### Table of formation energy, density of states near the Fermi level and net spin moment per atom for crystals of three elements

The formation energy, density of states near the Fermi level and net spin moment per atom in this table were calculated for 10 crystals of three elements with r2SCAN+rVV10. The calculations were run in VASP 6.6.1.

| crystal | formation energy (eV/atom) | DOS within 0.2 eV of the Fermi level (states/eV per atom) | net moment per atom (μB) |
|---|---|---|---|
| VAlO3 (cubic perovskite) | −2.28 | 0.4 | 0.4 |
| Ga2Fe2O5 (P-3m1) | −1.73 | 0.3 | 0.9 |
| ZrVSe4 (P2/m) | −1.16 | 0.4 | 0.2 |
| ZrCrN2 (P-6m2) | −1.09 | 0.3 | 0.6 |
| MnTeS (P-6m2) | −0.42 | 0.3 | 1.0 |
| NbCo2Pt (P4/mmm) | −0.28 | 0.3 | 0.2 |
| MnGeTe3 (R-3) | −0.27 | 0.4 | 0.8 |
| FeNi2Pt (Pmmm) | −0.14 | 0.7 | 1.2 |
| NbCo2Ni (P4/mmm) | −0.09 | 0.3 | 0.2 |
| ReWTe4 (P-6m2) | 0.05 | 0.5 | 0.2 |

For the crystals listed, the formation energy and the net spin moment per atom appear to be unrelated in any clear way.